Log entry, films that contain germanium: electron affinity and ionisation energy

What follows are 11 films that contain germanium with their electron affinity and ionisation energy. Every value comes from our own PBEsol calculations in GPAW 26.7.0.

\begin{tabular}{lrrrr}
\hline
crystal & crystal structure & film & electron affinity (eV) & ionisation energy (eV) \\
\hline
Ge3Sn(010) & P2\_1/m & 6.2 Å, H-capped & 3.3 & 5.0 \\
Si3GeSn2(100) & Imm2 & 8.2 Å, H-capped & 3.7 & 4.5 \\
Ge5Sn(010) & Imm2 & 6.2 Å, H-capped & 3.8 & 4.3 \\
Si2GeN4(010) & P2\_1/m & 4.4 Å & 5.3 & 6.0 \\
GeO2(100) & rutile & 4.4 Å & 6.0 & 8.6 \\
SnGeSiC(11-20) & P3m1 & 3.7 Å & 4.1 & 4.8 \\
TiGeO4(001) & I4\_1/a & 10.2 Å & 4.7 & 7.2 \\
Ge3F(111) & – & 10 Å, H-capped, F at the surface & 6.8 & 7.1 \\
Si3Ge(010) & Cc & 10.0 Å, H-capped & 4.0 & 4.1 \\
Sc2GeTe4(100) & I-4m2 & 14.6 Å & 4.3 & 4.8 \\
SiGeO4(100) & P2\_1 & 4.4 Å & 4.3 & 8.4 \\
\hline
\end{tabular}

No crystal in the table has an electron affinity above that of Ge3F(111) (6.8 eV) or below that of Ge3Sn(010) (3.3 eV). Where the ionisation energy is higher, the electron affinity is usually larger too. For Ge3Sn(010) and Si3Ge(010) the rule breaks down. The ionisation energy is 5.0 eV for Ge3Sn(010) and 4.1 eV for Si3Ge(010), while the electron affinity is 3.3 eV for Ge3Sn(010) and 4.0 eV for Si3Ge(010), so the electron affinity of Ge3Sn(010) is smaller. SiGeO4(100) and Si2GeN4(010) are another exception: SiGeO4(100) has the higher ionisation energy (8.4 eV against 6.0 eV), yet its electron affinity is smaller (4.3 eV against 5.3 eV). If we take only the 4 crystals that contain tin, the electron affinity averages 3.7 eV. Over the remaining crystals it averages 5.1 eV.